Computed mean nearest-neighbour distance and density for crystals of space group P-62m

We calculated the mean nearest-neighbour distance and density of 10 crystals of space group P-62m with PBE in VASP 6.6.1 and list the results below. Calculated with PBE, volumes are usually slightly above measured values and densities slightly below.

| crystal | mean nearest-neighbour distance (Å) | density (g/cm³) |
|---|---|---|
| Li5Mg | 3.045 | 0.81 |
| YAgSi | 2.784 | 6.19 |
| Na2MoSe4 | 2.666 | 4.59 |
| Pd6SiGe2 | 2.524 | 9.95 |
| Li6Si2B | 2.472 | 1.52 |
| Ir6Si2Ge | 2.402 | 16.26 |
| ZrRuC | 2.384 | 8.87 |
| HfRuC | 2.369 | 12.91 |
| TiRuC | 2.286 | 8.01 |
| TaC | 2.171 | 13.09 |

The mean nearest-neighbour distance ranges from 2.171 Å for TaC to 3.045 Å for Li5Mg. Ordered by density, the crystals fall roughly into the reverse order of mean nearest-neighbour distance. Compared with TiRuC, Ir6Si2Ge has a higher density (16.26 g/cm³ against 8.01 g/cm³) but a larger mean nearest-neighbour distance (2.402 Å against 2.286 Å), contrary to the trend. Along the series TiRuC 2.286 Å, ZrRuC 2.384 Å, HfRuC 2.369 Å, only one element changes, moving down a group, but the mean nearest-neighbour distance does not change in one direction.